## Crystals of space group P4/mmm that contain oxygen: calculated formation energy, mean nearest-neighbour distance and density

Using MACE-MPA-0 as implemented in MACE, we computed the formation energy, mean nearest-neighbour distance and density of 14 crystals of space group P4/mmm that contain oxygen. The table below summarizes these values. The mean atomic mass in the table is not a calculated result, but follows directly from the chemical formula.

```
crystal	formation energy (eV/atom)	mean atomic mass (u)	mean nearest-neighbour distance (Å)	density (g/cm³)
Ba4Zr3HfO12	-3.42	59.67	2.29	6.5
Ba2SnPbO6	-2.07	69.66	2.28	7.4
ZrZnSeO2	-1.75	53.51	2.34	4.8
Sr2InAgO4	-1.91	57.74	2.23	5.2
SrTiGa2O6	-2.02	37.09	2.05	5.5
Mg2ZrTiO6	-2.58	28.37	2.12	3.7
Ca2NbRuO6	-2.39	37.01	2.12	4.8
Ba2Ca2CdPd3O8	-1.71	57.15	2.18	5.9
BaHfTi2O6	-2.86	50.75	2.09	6.9
Mg5CdO6	-2.49	27.49	2.11	4.3
BaSc2HfO6	-3.01	50.17	2.15	6.3
CdCuO2	-0.83	51.99	2.09	7.2
SrZr2SnO6	-2.88	48.48	2.27	5.5
ScPb2BiO6	-1.71	76.43	2.23	8.5
```

The density ranges from 3.7 g/cm³ for Mg2ZrTiO6 up to 8.5 g/cm³ for ScPb2BiO6. In general, the mean atomic mass is higher where the density is higher, although the trend is not strict.

Compare BaHfTi2O6 with Sr2InAgO4. The density is higher for BaHfTi2O6 (6.9 g/cm³ against 5.2 g/cm³), but the mean atomic mass of BaHfTi2O6 is lower (50.75 u against 57.74 u). In Sr2InAgO4 the volume per atom is 18.506 Å³, while in BaHfTi2O6 it is 12.194 Å³. This difference accounts for the lower density of Sr2InAgO4, even though its atoms are heavier. The comparison of SrTiGa2O6 with ZrZnSeO2 departs from the tendency as well, since SrTiGa2O6 has the higher density, 5.5 g/cm³ compared with 4.8 g/cm³, while its mean atomic mass is lower, at 37.09 u against 53.51 u. Although the atoms of ZrZnSeO2 are heavier, it is the less dense of the two, because they take up more room, with a volume per atom of 18.661 Å³ against 11.216 Å³ for SrTiGa2O6.